Calculated longitudinal speed of sound and net spin moment per atom of crystals of four elements

For each of 9 crystals of four elements, the table gives longitudinal speed of sound and net spin moment per atom. The values come from calculations with r2SCAN, carried out in the unnamed code. Not all of the crystals listed are necessarily obtainable, and calculations of this kind cannot decide this. Some exist only on paper.

| crystal | longitudinal speed of sound (km/s) | net moment per atom (μB) |
|---|---|---|
| BaSrMn2F12 (R-3m) | 4.7 | 0.375 |
| Gd4BiSbO4 (P4/mmm) | 3.8 | 2.798 |
| Mn2FeC6N6 (P-31m) | 6.5 | 0.667 |
| FeCoRuGe (R-3m) | 6.0 | 1.250 |
| Gd4BiSbO4 (Pmmn) | 3.8 | 2.795 |
| TiMnCo4Sn2 (P4/mmm) | 5.8 | 0.876 |
| TiMnCo4Sn2 (P4/nmm) | 5.8 | 0.880 |
| CaLa2MnO6 (R-3) | 6.0 | 0.300 |
| HfVSn2O8 (Immm) | 7.1 | 0.083 |

The table shows a tendency for the net spin moment per atom to be smaller in crystals whose longitudinal speed of sound is higher. Against the trend, FeCoRuGe, although its longitudinal speed of sound (6.0 km/s) is higher than that of BaSrMn2F12 (4.7 km/s), has a net spin moment per atom of 1.250 μB, which is larger than the 0.375 μB of BaSrMn2F12.

The 5 crystals that contain manganese have a mean net spin moment per atom of 0.620 μB, the remaining ones a mean of 1.732 μB. Across the table, the net spin moment per atom ranges from 0.083 μB for HfVSn2O8 to 2.798 μB for Gd4BiSbO4 (P4/mmm).